Crystals of space group Pm-3m that contain tin compared by Young's modulus, entropy at 298 K and formation energy

Below are the Young's modulus, entropy at 298 K and formation energy of 10 crystals of space group Pm-3m that contain tin. All values come from PBEsol calculations run in VASP 6.6.1.

\begin{tabular}{lrrr}
\hline
crystal & Young's modulus (GPa) & entropy at 298 K (J/(K·mol of atoms)) & formation energy (eV/atom) \\
\hline
Sc3SnC & 207.30 & 25.7 & -0.8603 \\
Sc3SnB & 171.87 & 27.5 & -0.6383 \\
Mg8Si3Sn & 93.83 & 27.8 & -0.1589 \\
Sr3SnO & 92.75 & 39.0 & -1.5887 \\
Mg8Ge3Sn & 91.36 & 31.0 & -0.2567 \\
Sn3PbSe4 & 77.28 & 48.4 & -0.4601 \\
Sn3PbTe4 & 74.40 & 51.5 & -0.3061 \\
Mg8SiSn3 & 72.48 & 32.2 & -0.1893 \\
Mg8GeSn3 & 71.93 & 33.4 & -0.2231 \\
SnPb3Te4 & 69.86 & 53.8 & -0.3465 \\
\hline
\end{tabular}

The highest entropy at 298 K in the table belongs to SnPb3Te4 (53.8 J/(K·mol of atoms)), and the lowest to Sc3SnC (25.7 J/(K·mol of atoms)). Crystals with a higher entropy at 298 K tend to have a lower Young's modulus, though not in every case. The trend does not hold for Sr3SnO and Mg8SiSn3. The entropy at 298 K is 39.0 J/(K·mol of atoms) for Sr3SnO and 32.2 J/(K·mol of atoms) for Mg8SiSn3, while the Young's modulus is 92.75 GPa for Sr3SnO, which is higher than the 72.48 GPa of Mg8SiSn3. Sc3SnB and Mg8Si3Sn have nearly the same entropy at 298 K (27.5 J/(K·mol of atoms) and 27.8 J/(K·mol of atoms)), but clearly different Young's moduli: 171.87 GPa for Sc3SnB and 93.83 GPa for Mg8Si3Sn. On average, the entropy at 298 K is 51.2 J/(K·mol of atoms) for the 3 crystals that contain lead and 30.9 J/(K·mol of atoms) for all others.